# Calculated Grüneisen parameter, bulk modulus, longitudinal speed of sound and linear thermal expansion coefficient at 300 K of crystals of space group Cc

The table lists the Grüneisen parameter, bulk modulus, longitudinal speed of sound and linear thermal expansion coefficient at 300 K of 6 crystals of space group Cc. All values were calculated with PBEsol in VASP 6.6.1.

```json
[
  {"crystal": "GeO2", "Grüneisen parameter at 300 K": 0.3, "bulk modulus (GPa)": 25, "longitudinal speed of sound (km/s)": 3.381, "linear thermal expansion at 300 K (×10⁻⁶/K)": 7},
  {"crystal": "In2S3", "Grüneisen parameter at 300 K": 0.3, "bulk modulus (GPa)": 23, "longitudinal speed of sound (km/s)": 3.089, "linear thermal expansion at 300 K (×10⁻⁶/K)": 8},
  {"crystal": "Al2S3", "Grüneisen parameter at 300 K": 0.5, "bulk modulus (GPa)": 33, "longitudinal speed of sound (km/s)": 5.277, "linear thermal expansion at 300 K (×10⁻⁶/K)": 8},
  {"crystal": "Ga2S3", "Grüneisen parameter at 300 K": 0.6, "bulk modulus (GPa)": 36, "longitudinal speed of sound (km/s)": 4.347, "linear thermal expansion at 300 K (×10⁻⁶/K)": 10},
  {"crystal": "SiS2", "Grüneisen parameter at 300 K": 0.6, "bulk modulus (GPa)": 26, "longitudinal speed of sound (km/s)": 4.644, "linear thermal expansion at 300 K (×10⁻⁶/K)": 11},
  {"crystal": "SiSe2", "Grüneisen parameter at 300 K": 0.6, "bulk modulus (GPa)": 20, "longitudinal speed of sound (km/s)": 3.164, "linear thermal expansion at 300 K (×10⁻⁶/K)": 15}
]
```

The longitudinal speed of sound ranges from 3.089 km/s for In2S3 to 5.277 km/s for Al2S3. Where the longitudinal speed of sound is higher, the bulk modulus is usually higher too. Al2S3 and Ga2S3 form an exception. Al2S3 has the higher longitudinal speed of sound of the two, with 5.277 km/s against 4.347 km/s. Its bulk modulus, however, is lower, with 33 GPa against 36 GPa. Take Al2S3 5.277 km/s, Ga2S3 4.347 km/s, In2S3 3.089 km/s. These crystals differ in one element only, which moves down its group. The longitudinal speed of sound falls every time.